**Table of maximum atomic spin moment and density of states near the Fermi level for point defects in crystals that contain platinum**

Listed below are the calculated maximum atomic spin moment and density of states near the Fermi level of 13 point defects in crystals that contain platinum. The calculations were done with r2SCAN+rVV10 in the unnamed code. The crystal structures used here had been relaxed beforehand with r2SCAN.

| crystal | crystal structure | defect | max. spin moment of an atom (μB) | DOS within 0.4 eV of the Fermi level (states/eV per atom) |
|---|---|---|---|---|
| Ni4PdPt2 | R3m | 25% Al | 1.0 | 0.7 |
| Ni3Pt | Cu3Au type | Fe-doped, cell of 32 atoms | 3.3 | 1.1 |
| CoPt | P4/mmm | Ru-doped, cell of 32 atoms | 2.2 | 0.8 |
| NbCo4Pt | F-43m | Pt vacancy, cell of 23 atoms | 1.8 | 0.9 |
| AlCu3Pt4 | I4/mmm | Co-doped, cell of 32 atoms | 2.0 | 0.4 |
| MnPt8 | I4/mmm | Mn-on-Pt antisite (next to 1 Mn and 11 Pt), cell of 27 atoms | 4.1 | 1.0 |
| NiPt3 | Cu3Au type | Ru-doped, cell of 32 atoms | 1.6 | 1.1 |
| Fe7Pt | Im-3m | Fe vacancy (next to 8 Fe), cell of 31 atoms | 3.1 | 0.5 |
| Ag3Pt | Cu3Au type | Co-doped, cell of 32 atoms | 2.0 | 0.3 |
| MnPt5P | P4/mmm | Au-doped, cell of 28 atoms | 4.3 | 0.4 |
| Fe2NiPt | Cmmm | Pt vacancy, cell of 31 atoms | 3.1 | 0.7 |
| MnNi4Pd2Pt | P4mm | Ag-doped, cell of 32 atoms | 3.8 | 0.9 |
| Pt2WMo | Pmm2 | Mn-doped, cell of 32 atoms | 3.8 | 0.6 |

The largest maximum atomic spin moment in the table belongs to Au-doped MnPt5P, with 4.3 μB, and the smallest maximum atomic spin moment to Ni4PdPt2 with 25% Al, with 1.0 μB. The density of states near the Fermi level does not follow the maximum atomic spin moment in any obvious way here. The mean maximum atomic spin moment is 4.1 μB for the 3 crystals that contain manganese and 2.4 μB for all other entries.